# Bulk modulus, longitudinal speed of sound and elastic constant C44 of crystals of three elements

The table holds calculated bulk modulus, longitudinal speed of sound and elastic constant C44. It covers 13 crystals of three elements. The calculations used SevenNet-0 in SevenNet. Unlike the other columns, the mean atomic mass follows from the formula.

```json
[
  {"crystal": "InAgAu2", "structure": "I-4m2", "bulk modulus (GPa)": 101.6, "mean atomic mass (u)": 154, "longitudinal speed of sound (km/s)": 2.824, "C44 (GPa)": 1.88},
  {"crystal": "Zr3Hf4Al", "structure": "P-6m2", "bulk modulus (GPa)": 99.1, "mean atomic mass (u)": 127, "longitudinal speed of sound (km/s)": 3.482, "C44 (GPa)": 15.22},
  {"crystal": "NaAgO", "structure": "P4/mmm", "bulk modulus (GPa)": 51.0, "mean atomic mass (u)": 49, "longitudinal speed of sound (km/s)": 4.156, "C44 (GPa)": 16.87},
  {"crystal": "SiGeO4", "structure": "I-4", "bulk modulus (GPa)": 24.4, "mean atomic mass (u)": 27, "longitudinal speed of sound (km/s)": 4.447, "C44 (GPa)": 23.29},
  {"crystal": "Mg4CuS5", "structure": "I4/mmm", "bulk modulus (GPa)": 69.2, "mean atomic mass (u)": 32, "longitudinal speed of sound (km/s)": 6.060, "C44 (GPa)": 34.56},
  {"crystal": "ZrSi5C6", "structure": "P3m1", "bulk modulus (GPa)": 201.5, "mean atomic mass (u)": 25, "longitudinal speed of sound (km/s)": 8.979, "C44 (GPa)": 35.50},
  {"crystal": "LaHS", "structure": "P4/nmm", "bulk modulus (GPa)": 81.7, "mean atomic mass (u)": 57, "longitudinal speed of sound (km/s)": 4.979, "C44 (GPa)": 35.61},
  {"crystal": "MgCoO3", "structure": "R-3", "bulk modulus (GPa)": 120.0, "mean atomic mass (u)": 26, "longitudinal speed of sound (km/s)": 6.346, "C44 (GPa)": 40.77},
  {"crystal": "Zr2SnC", "structure": "P6_3/mmc", "bulk modulus (GPa)": 124.2, "mean atomic mass (u)": 78, "longitudinal speed of sound (km/s)": 5.063, "C44 (GPa)": 46.73},
  {"crystal": "ScNbFe4", "structure": "F-43m", "bulk modulus (GPa)": 166.0, "mean atomic mass (u)": 60, "longitudinal speed of sound (km/s)": 5.663, "C44 (GPa)": 65.10},
  {"crystal": "Si7GeC8", "structure": "R3m", "bulk modulus (GPa)": 203.3, "mean atomic mass (u)": 23, "longitudinal speed of sound (km/s)": 10.074, "C44 (GPa)": 102.18},
  {"crystal": "TaW2C3", "structure": "P-6m2", "bulk modulus (GPa)": 333.6, "mean atomic mass (u)": 97, "longitudinal speed of sound (km/s)": 5.795, "C44 (GPa)": 112.55},
  {"crystal": "TaNb3N4", "structure": "P-6m2", "bulk modulus (GPa)": 309.2, "mean atomic mass (u)": 64, "longitudinal speed of sound (km/s)": 6.589, "C44 (GPa)": 138.99}
]
```

Si7GeC8 has the highest longitudinal speed of sound in the table, 10.074 km/s. InAgAu2 has the lowest longitudinal speed of sound, 2.824 km/s. There is a positive tendency. Where the elastic constant C44 is higher, the longitudinal speed of sound is mostly higher too. Not every pair fits. For ScNbFe4 the elastic constant C44 is 65.10 GPa and the longitudinal speed of sound is 5.663 km/s. For ZrSi5C6 they are 35.50 GPa and 8.979 km/s. The longitudinal speed of sound of ScNbFe4 is lower, although its elastic constant C44 is higher. The elastic constant C44 is almost equal for ZrSi5C6 (35.50 GPa) and LaHS (35.61 GPa). The longitudinal speed of sound is not: 8.979 km/s against 4.979 km/s. For the 3 crystals that contain silicon, the longitudinal speed of sound averages 7.833 km/s. The remaining crystals average 5.096 km/s.